Calculations with r2SCAN+D3(BJ) in VASP were performed for 6 sheets that contain selenium, and the resulting minimum direct gap, electron affinity and interlayer binding energy are collected in the table below.

| crystal | form | minimum direct gap (eV) | electron affinity (eV) | binding energy of the two layers (J/m²) |
|---|---|---|---|---|
| SnSe2 | turned 180°, Se over Se | 1.3 | 5.318 | 0.17 |
| HfTeSe | turned 180°, Se over Hf | 1.0 | 4.762 | 0.31 |
| Bi2TeSe2 | turned 180°, Se over Te | 1.2 | 4.695 | 0.31 |
| BiSbTeSe2 | parallel, Se over Bi | 1.1 | 4.660 | 0.29 |
| Sb2TeSe2 | parallel, Se over Te | 0.7 | 4.619 | 0.33 |
| GaSe | turned 180°, Se over Ga | 2.1 | 3.642 | 0.25 |

The electron affinity ranges from 3.642 eV for GaSe to 5.318 eV for SnSe2. The values of the interlayer binding energy and of the electron affinity show no evident relation to each other in this table.